Transverse speed of sound, volume per atom and Poisson's ratio across a set of crystals of space group Pm

For 15 crystals of space group Pm the table gives transverse speed of sound, volume per atom and Poisson's ratio. The numbers were calculated with MACE-MPA-0, run in MACE.

```
crystal      transverse speed of sound (km/s)  volume per atom (Å³)  Poisson's ratio
SnPbTeS                                 1.346                 32.49           0.2984
In4SbAs2P                               1.935                 30.43           0.3276
In4As3P                                 2.155                 28.87           0.3135
Cs2Y2S3O                                2.282                 27.30           0.2551
AlGaSbP                                 2.796                 24.81           0.2873
ZnCd2HgS4                               1.794                 24.80           0.3550
AlGa2As2N                               2.590                 18.82           0.3014
Al4SbPN2                                3.244                 16.35           0.3415
PdPtSiGe                                2.209                 15.78           0.3400
CoPt3Si2Ge2                             2.335                 15.07           0.3355
Ni2PtIrSi4                              2.871                 13.56           0.3107
Zn2CdCoO4                               2.332                 13.39           0.3765
Fe5Ni4Pt3                               2.599                 12.78           0.3148
Si5PbN8                                 3.880                 11.58           0.2927
Fe5CoNi2B8                              4.229                  7.82           0.2786
```

Fe5CoNi2B8 has the highest transverse speed of sound in the table, 4.229 km/s, while SnPbTeS has the lowest, 1.346 km/s. A larger volume per atom usually comes with a lower transverse speed of sound here, with some exceptions. Compare AlGaSbP and PdPtSiGe. The volume per atom of AlGaSbP is larger (24.81 Å³ against 15.78 Å³), but its transverse speed of sound is higher (2.796 km/s against 2.209 km/s). The 3 crystals that contain sulfur have a mean transverse speed of sound of 1.807 km/s. For the others it is 2.765 km/s.